Here are the density and mean nearest-neighbour distance of 19 crystals of space group P3m1, as obtained from CHGNet 0.3.0 calculations with the chgnet package. The mean atomic mass is not a calculated result. It follows directly from the chemical formula.

```
crystal	density (g/cm³)	mean nearest-neighbour distance (Å)	mean atomic mass (u)
Si2C	3.0	1.968	23
Al2AsP	3.0	2.413	40
MgZn2CdS4	3.7	2.396	49
Si2Sn	3.8	2.496	58
MgCuO2	4.2	1.970	30
AlGaSbP	4.2	2.454	62
Si3GeSnC3	4.6	1.984	39
ZnCdSeS	4.8	2.442	72
Ga2BAs3	5.2	2.279	63
ZnCdSe2	5.2	2.530	84
GaInSbAs	5.3	2.605	95
ZnCdHgS3	5.4	2.466	79
Cd4HgSe5	5.8	2.688	105
Ge2SnTeSe2	5.8	2.832	92
TiHgSbN	6.6	2.161	96
ZrHfSiO6	7.1	2.029	44
LuYO3	7.8	2.252	62
CuAuSn2	9.6	2.697	124
NbCrW2N4	11.7	2.150	71
```

Si2C sits at the low end with a mean nearest-neighbour distance of 1.968 Å, and Ge2SnTeSe2 at the high end with 2.832 Å. There is a tendency for the mean atomic mass to be higher where the mean nearest-neighbour distance is larger.

An exception to this is Si2Sn compared with TiHgSbN. Its mean nearest-neighbour distance is larger (2.496 Å against 2.161 Å), and still its mean atomic mass (58 u) is lower than that of TiHgSbN (96 u). The comparison of Al2AsP with NbCrW2N4 likewise goes against the trend. The mean nearest-neighbour distance of Al2AsP is larger (2.413 Å vs. 2.150 Å), yet the mean atomic mass of Al2AsP is lower (40 u vs. 71 u).